# Calculated volume per atom and density for elemental crystals

Here I have collected volume per atom and density for 8 elemental crystals. All values were calculated with PBE+D2, using ABINIT.

```
crystal        volume per atom (Å³)  density (g/cm³)
Ge (P6_3/mmc)                  22.5              5.4
Pd (hcp)                       14.8             12.0
Be (hcp)                        7.7              2.0
Ru (hcp)                       13.3             12.6
In (fcc)                       27.8              6.9
As (P6/mmm)                    24.6              5.1
Sn (I4_1/amd)                  26.9              7.3
Ge (Cmmm)                      18.3              6.6
```

The density is highest for Ru, with 12.6 g/cm³, and lowest for Be, with 2.0 g/cm³. In this table I see no clear relation between volume per atom and density. The density follows from two numbers, the mean atomic mass and the volume per atom. Dividing the first, in u, by the second, in Å³, and multiplying by 1.6605 gives g/cm³.